# Ionisation energy, electron affinity and band gap of films with (110) faces, calculated values

The following table gives ionisation energy, electron affinity and band gap for 8 films with (110) faces. The values were obtained from LDA calculations performed with VASP 6.6.1. The crystal structures had been relaxed beforehand with r2SCAN.

```
crystal       crystal structure             film  ionisation energy (eV)  electron affinity (eV)  band gap (eV)
GaAs(110)           zinc blende           16.0 Å                     5.1                    4.33            0.8
TaAlO4(110)              I4_1md            6.9 Å                     8.2                    4.97            3.3
BAs(110)            zinc blende            8.4 Å                     5.4                    5.07            0.4
SiO2(110)                rutile            8.9 Å                     8.0                    4.44            3.6
KCl(110)              CsCl type            7.9 Å                     5.7                    1.69            4.1
ThSiO4(110)            I4_1/amd           12.6 Å                     7.3                    3.15            4.2
SiGe(110)           zinc blende  7.8 Å, H-capped                     4.7                    3.52            1.1
CdGeAs2(110)              I-42d            8.4 Å                     5.2                    4.61            0.6
```

- Of all entries, the band gap is largest for ThSiO4(110), at 4.2 eV, and smallest for BAs(110), at 0.4 eV.
- Electron affinity and band gap broadly run against each other in this set, with a larger electron affinity usually matched by a smaller band gap.
- The tendency does not hold for TaAlO4(110) compared with GaAs(110). Although the electron affinity of TaAlO4(110) is larger, 4.97 eV as opposed to 4.33 eV, its band gap of 3.3 eV is larger than the 0.8 eV of GaAs(110).
- Averaged over the 3 crystals that contain arsenic, the band gap is 0.6 eV. For the remaining crystals the mean is 3.3 eV.